Using VASP with LAK, we computed the maximum atomic spin moment and gap between filled and empty levels of 9 point defects in crystals that contain tantalum. The table gives the values. Structure relaxation had been done in advance, with r2SCAN.

```
crystal     crystal structure                                      defect  max. spin moment of an atom (μB)  gap between filled and empty levels (eV)
LuScTa2O8                  P2  Ta vacancy (site 1 of 2), cell of 23 atoms                             0.223                                     0.383
TaVO5                  P4/nmm                  Sn-doped, cell of 28 atoms                             0.085                                     0.000
LaTaO4                 Cmc2_1                  Ba-doped, cell of 24 atoms                             0.446                                     0.365
Ta2Nb2AsP3                 Cm  Ta vacancy (next to 6 P), cell of 23 atoms                             0.177                                     0.000
Ta3NbO10                   Cm                                        5% N                             0.566                                     1.769
LaTaSi2O8               I-4m2                La vacancy, cell of 47 atoms                             0.268                                     0.000
LiTaO3                    R3c                  Ba-doped, cell of 40 atoms                             0.597                                     1.249
Y2TaNbO8                   C2                                     6.25% P                             0.345                                     1.331
Ta2O5                    Cmmm                                      25% Sn                             0.149                                     0.000
```

On the whole, the maximum atomic spin moment tended to be larger where the gap between filled and empty levels was larger. Comparing the Ta vacancy in LuScTa2O8 with Ba-doped LaTaO4 gave an exception. The Ta vacancy in LuScTa2O8 had a larger gap between filled and empty levels, 0.383 eV against 0.365 eV, and still a maximum atomic spin moment that was smaller, 0.223 μB against 0.446 μB. Averaged over the 3 crystals that contain niobium, the gap between filled and empty levels was 1.033 eV. For the remaining crystals the mean was 0.333 eV.